The effective hole mass, effective electron mass and band gap tabulated here were calculated for 12 crystals that contain selenium. The calculations used r2SCAN+rVV10 and were run in VASP 6.6.1. The geometries used here are not relaxed with the same method as the properties. They come from an earlier relaxation with rev-vdW-DF2. Of the quantities tabulated, only the mean atomic mass is obtained from the formula rather than calculated.

| crystal | structure | hole mass (mₑ) | mean atomic mass (u) | electron mass (mₑ) | band gap (eV) |
|---|---|---|---|---|---|
| Bi2SeO2 | R3m | 0.70 | 105.79 | 0.363 | 1.4 |
| WMoSe4 | Pmma | 0.91 | 99.28 | 0.656 | 1.0 |
| ZrSn3Se5S3 | P3m1 | 0.85 | 78.20 | 0.452 | 0.8 |
| HfSnSeS3 | P3m1 | 0.34 | 78.73 | 0.445 | 0.8 |
| PtSnP2Se6 | C2 | 1.89 | 84.96 | 0.543 | 0.7 |
| BePb4Se4S | I4mm | 0.41 | 118.58 | 0.343 | 0.6 |
| Cd2Bi2Se5 | P-3m1 | 0.41 | 115.29 | 0.130 | 0.6 |
| Pb2Bi2Se5 | P-3m1 | 0.20 | 136.36 | 0.171 | 0.6 |
| MoTeSe | P-6m2 | 0.96 | 100.84 | 0.690 | 0.6 |
| PtSn2Se2S4 | P-3m1 | 1.12 | 79.85 | 0.351 | 0.6 |
| PdPtSe3S | P2_1 | 0.63 | 95.08 | 0.427 | 0.5 |
| GeSn3Se5S3 | P3m1 | 0.72 | 76.65 | 0.492 | 0.3 |

At 0.690 mₑ, the effective electron mass of MoTeSe exceeds that of every other entry, and at 0.130 mₑ, the effective electron mass of Cd2Bi2Se5 is below all the rest. The effective electron mass and the effective hole mass broadly rise together: entries whose effective electron mass is larger mostly have an effective hole mass that is larger too. One departure from the trend involves GeSn3Se5S3 and PtSn2Se2S4. The effective electron mass is 0.492 mₑ for GeSn3Se5S3 and 0.351 mₑ for PtSn2Se2S4, whereas the effective hole mass is 0.72 mₑ and 1.12 mₑ respectively, so the effective hole mass of GeSn3Se5S3 is smaller despite its larger effective electron mass. In the same way, although the effective electron mass of HfSnSeS3 (0.445 mₑ) is larger than that of Bi2SeO2 (0.363 mₑ), the effective hole mass of HfSnSeS3 (0.34 mₑ) is smaller than that of Bi2SeO2 (0.70 mₑ). Averaged over the 3 crystals that contain bismuth, the effective electron mass is 0.221 mₑ. For the remaining crystals the average is 0.489 mₑ. It should be borne in mind that some of these crystals exist only on paper, as calculations such as these cannot establish whether each can be made.